# Crystals that contain antimony: formation energy, volume per atom and effective electron mass

The following table gives formation energy, volume per atom and effective electron mass for 8 crystals that contain antimony. The values were obtained from rev-vdW-DF2 calculations performed with CP2K 2026.2.

```
crystal            formation energy (eV/atom)  volume per atom (Å³)  electron mass (mₑ)
GeBi3SbTe7 (P3m1)                     -0.2043                  34.0                0.12
Al3GaInSb5 (Cm)                       -0.1609                  31.3                0.03
ScSbTe2Se (Cm)                        -0.7324                  29.8                0.72
GeSb2Se4 (R3m)                        -0.2489                  26.6                0.15
Al7Sb3As4 (R3m)                       -0.3541                  26.3                0.09
GeBi3SbS7 (P3m1)                      -0.4330                  25.1                0.22
ScGe2SbSe5 (P3m1)                     -0.6854                  24.6                0.58
ScGe2SbS5 (P3m1)                      -0.8627                  21.6                0.74
```

Among the crystals listed, ScGe2SbS5 has the largest effective electron mass (0.74 mₑ) and Al3GaInSb5 the smallest (0.03 mₑ). Formation energy and effective electron mass broadly run against each other in this set, with a higher formation energy usually matched by a smaller effective electron mass.

The tendency does not hold for GeBi3SbTe7 and Al7Sb3As4. Although GeBi3SbTe7 has a higher formation energy (-0.2043 eV/atom, against -0.3541 eV/atom for Al7Sb3As4), its effective electron mass of 0.12 mₑ is larger than the 0.09 mₑ of Al7Sb3As4. Averaged over the 3 crystals that contain scandium, the effective electron mass is 0.68 mₑ. For the remaining crystals the mean is 0.12 mₑ.